### Crystals of space group R3m that contain sulfur: volume per atom and elastic constant C44

The table lists 19 crystals of space group R3m that contain sulfur with their volume per atom and elastic constant C44, calculated with PET-MAD-S 1.6 in UPET. Mean atomic masses are taken from the formulas, not from the calculations.

| crystal | volume per atom (Å³) | C44 (GPa) | mean atomic mass (u) |
|---|---|---|---|
| Be4CdS5 | 16.3 | 37.94 | 30.9 |
| Be4CdSe2S3 | 17.5 | 35.26 | 40.3 |
| Cu3AgGe4P4S4 | 19.5 | 31.73 | 52.6 |
| ZnAlInS4 | 20.4 | 32.06 | 47.9 |
| In2CS | 20.9 | 18.45 | 68.4 |
| Zn7Se3S4 | 20.9 | 28.25 | 58.8 |
| MgZn3HgS5 | 21.4 | 20.93 | 58.1 |
| NbRe3Te4S4 | 22.1 | 20.42 | 107.5 |
| Zn5Te2S3 | 23.0 | 26.31 | 67.8 |
| Hf4SeS7 | 23.5 | 28.02 | 84.8 |
| Zn5Te2Se2S | 24.3 | 25.02 | 77.2 |
| ZnHg4S5 | 24.7 | 14.57 | 102.8 |
| Mg3Hg2SeS4 | 24.7 | 15.55 | 68.1 |
| Cd2Hg5S7 | 25.9 | 10.02 | 103.7 |
| ZnHgTeS | 27.2 | 15.47 | 106.4 |
| Sn4Te3SeS4 | 28.2 | 16.48 | 88.7 |
| Cd5Te2Se2S | 30.5 | 13.41 | 100.7 |
| Pb5Te2Se2S | 31.2 | 36.66 | 148.1 |
| Hg5Te2Se2S | 31.3 | 10.80 | 144.8 |

Crystals with a higher elastic constant C44 mostly have a smaller volume per atom. Pb5Te2Se2S and In2CS run against this. Pb5Te2Se2S has the higher elastic constant C44 (36.66 GPa against 18.45 GPa), but its volume per atom, 31.2 Å³, is larger than the 20.9 Å³ of In2CS. With only one element changing down its group, the elastic constant C44 decreases throughout: Zn5Te2Se2S 25.02 GPa, Cd5Te2Se2S 13.41 GPa, Hg5Te2Se2S 10.80 GPa. Averaged over the 6 crystals that contain mercury, the elastic constant C44 is 14.56 GPa. Over the remaining crystals it is 26.92 GPa. Be4CdS5 has the highest elastic constant C44 (37.94 GPa) and Cd2Hg5S7 the lowest elastic constant C44 (10.02 GPa).